Table of volume per atom, formation energy and band gap for crystals that contain magnesium

The volume per atom, formation energy and band gap of 12 crystals that contain magnesium were calculated with r2SCAN, using VASP 6.6.1, and are collected in the table. Unlike the other columns, the mean atomic mass comes directly from the formula.

\begin{tabular}{lrrrrr}
\hline
crystal & structure & mean atomic mass (u) & volume per atom (Å³) & formation energy (eV/atom) & band gap (eV) \\
\hline
Ca3Mg5C16 & Fmmm & 18 & 14.52 & 0.098 & 2.27 \\
Mg2Sc & P6\_3/mmc & 31 & 23.68 & 0.027 & 0.00 \\
MgMn6Ge3Sn3 & P-6m2 & 71 & 16.53 & -0.037 & 0.00 \\
MgSc2C2 & P-3m1 & 28 & 13.43 & -0.296 & 0.00 \\
La2MgInAg4 & P4/mmm & 106 & 23.49 & -0.331 & 0.00 \\
MgCu7Se2S6 & P3m1 & 51 & 18.56 & -0.400 & 0.00 \\
Mg2ZnCu3S6 & P2/m & 41 & 16.06 & -0.727 & 0.00 \\
Mg6CdTe4Se3 & R3m & 72 & 30.58 & -1.134 & 1.78 \\
Mg3HgSe2S2 & P3m1 & 62 & 25.23 & -1.201 & 1.54 \\
Mg3CdSe4 & Cm & 63 & 26.85 & -1.292 & 2.55 \\
Mg2Zn3Cd3O8 & Pm & 44 & 13.43 & -1.758 & 0.98 \\
Mg2Si2GeO8 & C2/m & 23 & 10.42 & -2.712 & 4.10 \\
\hline
\end{tabular}

There is a general tendency for the volume per atom to increase with the mean atomic mass. MgMn6Ge3Sn3 and Mg2Sc go against this: MgMn6Ge3Sn3 has the higher mean atomic mass (71 u against 31 u), yet its volume per atom is smaller (16.53 Å³ against 23.68 Å³). La2MgInAg4 and Mg3CdSe4 are a further exception. La2MgInAg4 has the higher mean atomic mass (106 u against 63 u), yet its volume per atom of 23.49 Å³ is smaller than that of Mg3CdSe4, which is 26.85 Å³. The volume per atom ranges from 10.42 Å³ for Mg2Si2GeO8 to 30.58 Å³ for Mg6CdTe4Se3.